The table lists the mean nearest-neighbour distance and surface energy of 12 films that contain ruthenium, calculated with MACE-MPA-0 in MACE 0.3.16.

```
crystal,crystal structure,film,mean nearest-neighbour distance (Å),surface energy (J/m²)
Ta2RuW(110),P4/mmm,11.2 Å,2.720,2.7
ScRu(110),CsCl type,11.3 Å,2.709,1.8
Ir6Ru(100),C2/m,12.7 Å,2.645,3.1
NbAlRu2(110),P4/mmm,11.0 Å,2.644,2.1
TiNbRu2(110),P4/mmm,8.7 Å,2.641,2.2
TiRu(110),CsCl type,13.1 Å,2.624,2.4
TiAlRu2(110),Heusler,12.8 Å,2.599,2.5
GaRu3(100),I4/mmm,3.7 Å,2.579,2.0
Ru2P(111),antifluorite,12.7 Å,2.389,1.7
MnRuP2(100),Pmn2_1,7.4 Å,2.262,1.5
RuP4(001),P-1,18.6 Å,2.224,1.2
VRuN(100),I-4m2,4.0 Å,1.954,1.4
```

In most cases, the crystal with the higher surface energy also has the larger mean nearest-neighbour distance. TiAlRu2(110) and ScRu(110) go against this. TiAlRu2(110) has the higher surface energy (2.5 J/m² against 1.8 J/m²), yet its mean nearest-neighbour distance is smaller: 2.599 Å against 2.709 Å. The highest surface energy belongs to Ir6Ru(100), at 3.1 J/m². The lowest belongs to RuP4(001), at 1.2 J/m². Average surface energy of the 3 crystals that contain phosphorus: 1.5 J/m². Of the others: 2.2 J/m².